# Results on mean nearest-neighbour distance, bulk modulus, formation energy and band gap for crystals that contain lutetium

This report covers 11 crystals that contain lutetium. Their mean nearest-neighbour distance, bulk modulus, formation energy and band gap were obtained from PBEsol calculations carried out in the unnamed code and are given in the following table.

```json
[
  {"crystal": "LuInSi2O7", "structure": "C2", "mean nearest-neighbour distance (Å)": 1.7313, "bulk modulus (GPa)": 154.3, "formation energy (eV/atom)": -2.79, "band gap (eV)": 3.50},
  {"crystal": "Lu3Si5N9O", "structure": "Pbcm", "mean nearest-neighbour distance (Å)": 1.8057, "bulk modulus (GPa)": 181.0, "formation energy (eV/atom)": -1.63, "band gap (eV)": 2.67},
  {"crystal": "LuCuO2", "structure": "R-3m", "mean nearest-neighbour distance (Å)": 1.9102, "bulk modulus (GPa)": 134.7, "formation energy (eV/atom)": -2.37, "band gap (eV)": 2.45},
  {"crystal": "LuTaO4", "structure": "Pmn2_1", "mean nearest-neighbour distance (Å)": 1.9287, "bulk modulus (GPa)": 108.4, "formation energy (eV/atom)": -3.13, "band gap (eV)": 4.35},
  {"crystal": "LuGaB4", "structure": "Cmmm", "mean nearest-neighbour distance (Å)": 1.9519, "bulk modulus (GPa)": 174.1, "formation energy (eV/atom)": -0.31, "band gap (eV)": 0.00},
  {"crystal": "LuYTa2O8", "structure": "C2", "mean nearest-neighbour distance (Å)": 1.9582, "bulk modulus (GPa)": 167.8, "formation energy (eV/atom)": -3.31, "band gap (eV)": 4.02},
  {"crystal": "LuNbO4", "structure": "P2/c", "mean nearest-neighbour distance (Å)": 1.9588, "bulk modulus (GPa)": 164.5, "formation energy (eV/atom)": -3.20, "band gap (eV)": 3.36},
  {"crystal": "LaLu3Zr4O14", "structure": "R-3m", "mean nearest-neighbour distance (Å)": 2.1229, "bulk modulus (GPa)": 175.5, "formation energy (eV/atom)": -3.49, "band gap (eV)": 2.59},
  {"crystal": "LuS", "structure": "rock salt", "mean nearest-neighbour distance (Å)": 2.6530, "bulk modulus (GPa)": 113.2, "formation energy (eV/atom)": -1.97, "band gap (eV)": 0.00},
  {"crystal": "LuPdGe", "structure": "P6_3mc", "mean nearest-neighbour distance (Å)": 2.6547, "bulk modulus (GPa)": 116.6, "formation energy (eV/atom)": -0.93, "band gap (eV)": 0.00},
  {"crystal": "Lu4Sb3P", "structure": "Pm-3m", "mean nearest-neighbour distance (Å)": 2.9365, "bulk modulus (GPa)": 74.0, "formation energy (eV/atom)": -1.09, "band gap (eV)": 0.00}
]
```

Crystals with a larger band gap tend to have a lower formation energy, although the relation is not strict. One departure from the trend concerns LuInSi2O7 and LaLu3Zr4O14. With a band gap of 3.50 eV, LuInSi2O7 lies above LaLu3Zr4O14 at 2.59 eV, but its formation energy, −2.79 eV/atom, is higher than that of LaLu3Zr4O14, −3.49 eV/atom. Among all entries, the formation energy is highest for LuGaB4, with −0.31 eV/atom, and lowest for LaLu3Zr4O14, with −3.49 eV/atom. Taking separately the 7 crystals that contain oxygen, one obtains a mean formation energy of −2.85 eV/atom. The other crystals give a mean of −1.07 eV/atom.

As a rule, PBEsol yields band gaps that are smaller than measured ones.